## Calculated lattice parameter a and Fermi velocity of crystals of space group I4/mmm that contain silver

In VASP 6.6.1, with AM05, the lattice parameter a and Fermi velocity were calculated for 6 crystals of space group I4/mmm that contain silver, and the table reports the results.

```json
[
  {"crystal": "Ti3Ag", "a (Å)": 3.93, "mean Fermi velocity (×10⁵ m/s)": 1.999},
  {"crystal": "AgRu3", "a (Å)": 3.77, "mean Fermi velocity (×10⁵ m/s)": 3.726},
  {"crystal": "Zr2Ag", "a (Å)": 3.22, "mean Fermi velocity (×10⁵ m/s)": 4.165},
  {"crystal": "AgSn3", "a (Å)": 4.72, "mean Fermi velocity (×10⁵ m/s)": 10.229},
  {"crystal": "AgAu2", "a (Å)": 3.37, "mean Fermi velocity (×10⁵ m/s)": 11.900},
  {"crystal": "Ag3Au", "a (Å)": 4.05, "mean Fermi velocity (×10⁵ m/s)": 12.925}
]
```

Across this set, the Fermi velocity does not follow the lattice parameter a in any clear way. Of all entries, AgSn3 shows the largest lattice parameter a and Zr2Ag the smallest, with 4.72 Å and 3.22 Å respectively.